**Computed Fermi velocity, formation energy and density of states near the Fermi level across crystals of two elements**

Below are the Fermi velocity, formation energy and density of states near the Fermi level for 10 crystals of two elements, calculated with PBEsol as implemented in GPAW. Unlike the other columns, the mean atomic mass is simply worked out from the formula.

| crystal | mean Fermi velocity (×10⁵ m/s) | formation energy (eV/atom) | DOS within 0.2 eV of the Fermi level (states/eV per atom) | mean atomic mass (u) |
|---|---|---|---|---|
| RuRe (R-3m) | 5.65 | 0.053 | 0.976 | 144 |
| TaNb (P2_1/m) | 4.29 | -0.005 | 1.340 | 137 |
| TaCr (Cmmm) | 5.25 | 0.150 | 0.835 | 116 |
| TaV (Cmmm) | 3.98 | 0.088 | 1.656 | 116 |
| GaIn2 (Fmmm) | 12.22 | 0.016 | 0.386 | 100 |
| SnP (zinc blende) | 4.85 | 0.235 | 1.007 | 75 |
| YSc2 (R-3m) | 2.22 | 0.036 | 1.649 | 60 |
| NbC (WC type) | 3.73 | -0.220 | 0.803 | 52 |
| GaP (WC type) | 10.73 | 0.064 | 0.382 | 50 |
| Be3In (P-6m2) | 8.06 | 0.641 | 0.309 | 35 |

The Fermi velocity is highest for GaIn2, at 12.22 ×10⁵ m/s, and lowest for YSc2, at 2.22 ×10⁵ m/s. On the whole, a higher Fermi velocity goes along with a lower density of states near the Fermi level in this set. The trend breaks for SnP relative to NbC, where a higher Fermi velocity (4.85 ×10⁵ m/s rather than 3.73 ×10⁵ m/s) comes with a density of states near the Fermi level that is higher, namely 1.007 states/eV per atom rather than 0.803 states/eV per atom.